Calculated band gap and energy above the bulk for sheets that contain arsenic

Below are the band gap and energy above the bulk for 16 sheets that contain arsenic. All values are my own calculations, done with PBE+D3(BJ) in GPAW.

| crystal | form | band gap (eV) | energy above the bulk (J/m²) |
|---|---|---|---|
| As2Se2S | 2 layers | 0.854 | 0.50 |
| Sb4AsTe4Br | single layer | 0.755 | 0.42 |
| MoAsBr | single layer | 0.710 | 0.73 |
| Sb2As2Te5Se | single layer | 0.669 | 0.48 |
| As4P3Br3 | 2 layers | 0.639 | 0.33 |
| AsP | single layer | 0.623 | 0.62 |
| As4Se3S3 | 3 layers | 0.574 | 0.52 |
| BiAsTeSe2 | 2 layers | 0.524 | 0.45 |
| BiAsTe2Se | 3 layers | 0.320 | 0.48 |
| Al2SbAs | single layer | 0.167 | 0.43 |
| AuBiAsCl | 2 layers | 0.000 | 0.55 |
| Bi2Sb2As3Br3 | 2 layers | 0.000 | 0.30 |
| RhAsI | single layer | 0.000 | 0.79 |
| MoAsI | 2 layers | 0.000 | 1.17 |
| Zn2AsBr | 2 layers | 0.000 | 0.32 |
| SbAsP2 | 4 layers | 0.000 | 0.72 |

The energy above the bulk and the band gap do not appear to be related in any clear way here. Similar energy above the bulk does not mean similar band gap here: MoAsBr (0.73 J/m², 0.710 eV) and SbAsP2 (0.72 J/m², 0.000 eV). Among the entries, 5 crystals contain selenium. Their mean band gap is 0.588 eV, while the others average 0.263 eV.